The following table contains calculated values of the transverse speed of sound and Poisson's ratio for 14 crystals of four elements. The calculations were carried out in UPET with PET-MAD-S 1.6. Unlike the other columns, the mean atomic mass was not calculated but derived from the formula.

| crystal | mean atomic mass (u) | transverse speed of sound (km/s) | Poisson's ratio |
|---|---|---|---|
| Ti2TaNbN4 (P2/m) | 53 | 3.808 | 0.2935 |
| TaNb2VN4 (P3m1) | 59 | 4.801 | 0.1915 |
| Al3Ga3AsP5 (P3m1) | 43 | 3.701 | 0.2479 |
| ZrTi3Si4Ge4 (C2) | 53 | 3.828 | 0.2081 |
| Li2CdSiS4 (I-42m) | 35 | 2.647 | 0.3074 |
| HfWSiC (R3m) | 101 | 2.752 | 0.3032 |
| Al2InB3N6 (P31m) | 24 | 4.239 | 0.3481 |
| Ba2Ag2BiAs (P-3m1) | 129 | 1.936 | 0.2373 |
| Ga2In2SbP3 (Fmm2) | 73 | 2.675 | 0.2659 |
| CsSrBrCl2 (P4mm) | 74 | 1.608 | 0.2946 |
| In4SbAs2P (R3m) | 95 | 2.131 | 0.3026 |
| BeCdSeS (Pmm2) | 58 | 2.568 | 0.3042 |
| NaY2Zn8In (Pmm2) | 70 | 2.107 | 0.3049 |
| ZnHgTeSe (Pmm2) | 118 | 1.606 | 0.3360 |

- For most entries, a higher mean atomic mass is accompanied by a lower transverse speed of sound.
- An exception is found in TaNb2VN4 and Li2CdSiS4: TaNb2VN4 has the higher mean atomic mass of the two (59 u against 35 u), yet its transverse speed of sound is higher than that of Li2CdSiS4 (4.801 km/s against 2.647 km/s).
- Of the crystals listed, TaNb2VN4 has the highest transverse speed of sound, at 4.801 km/s, and ZnHgTeSe the lowest, at 1.606 km/s.
- Taken together, the 3 crystals that contain nitrogen give a mean transverse speed of sound of 4.283 km/s, the remaining ones a mean of 2.505 km/s.
- TaNb2VN4 (mean atomic mass 59 u, transverse speed of sound 4.801 km/s) and BeCdSeS (mean atomic mass 58 u, transverse speed of sound 2.568 km/s) agree closely in the first property but not in the second.